### Calculated density and mean nearest-neighbour distance of crystals of space group P1 that contain selenium

This report covers 15 crystals of space group P1 that contain selenium. Their density and mean nearest-neighbour distance were obtained from PBE+D3(BJ) calculations carried out in VASP and are given in the following table. Unlike the other columns, the mean atomic mass was not calculated but derived from the formula.

\begin{tabular}{lrrr}
\hline
crystal & density (g/cm³) & mean nearest-neighbour distance (Å) & mean atomic mass (u) \\
\hline
Li4H4SeSO10 & 2.375 & 1.4677 & 15 \\
SeS5 & 2.769 & 2.1021 & 40 \\
Se2S7 & 2.954 & 2.1128 & 42 \\
SeS & 3.865 & 2.1994 & 56 \\
Se5S4 & 4.024 & 2.2587 & 58 \\
Mo3Se2S4 & 5.857 & 2.4255 & 64 \\
PtSeS & 9.149 & 2.4390 & 102 \\
TeSe5 & 5.672 & 2.4890 & 87 \\
Nb3Se2S4 & 5.374 & 2.4900 & 63 \\
Ga3InSe4 & 5.561 & 2.5093 & 80 \\
In4SeS3 & 5.511 & 2.5789 & 79 \\
GaIn3Se4 & 6.035 & 2.5950 & 91 \\
SnSeS & 5.279 & 2.6264 & 77 \\
In4Sb4Te10SeS & 6.442 & 2.8583 & 117 \\
In2Sb2Te5Se & 6.555 & 2.9000 & 119 \\
\hline
\end{tabular}

Where the mean nearest-neighbour distance is larger, the mean atomic mass is usually higher too. One departure from the trend concerns SnSeS and PtSeS. With a mean nearest-neighbour distance of 2.6264 Å, SnSeS lies above PtSeS at 2.4390 Å, but its mean atomic mass, 77 u, is lower than that of PtSeS, 102 u.